Log entry: Young's modulus and bulk modulus of crystals that contain oxygen

The numbers in this table are calculated, not measured: Young's modulus and bulk modulus for 7 crystals that contain oxygen, from MACE-MPA-0 runs in MACE.

```
crystal                Young's modulus (GPa)  bulk modulus (GPa)
BaZr2PbO6 (Cmcm)                      173.46              106.74
Sr2NbBiO6 (P4/mmm)                    128.75              120.29
Cr2FeAuO4 (C2/m)                      121.37              144.85
Zr2TiSiO8 (Cmmm)                      254.00              207.57
Lu2TaNbSi4O16 (P-4m2)                 244.03              203.24
TaSbO5 (P2/m)                         244.78              176.04
HfTiV2O8 (Pm)                          61.67               77.16
```

The bulk modulus runs from 77.16 GPa for HfTiV2O8 up to 207.57 GPa for Zr2TiSiO8. In most cases the crystal with the higher bulk modulus also has the higher Young's modulus. Compare Cr2FeAuO4 with BaZr2PbO6: bulk modulus is 144.85 GPa and 106.74 GPa, Young's modulus is 121.37 GPa and 173.46 GPa. So Cr2FeAuO4 has the higher bulk modulus but the lower Young's modulus.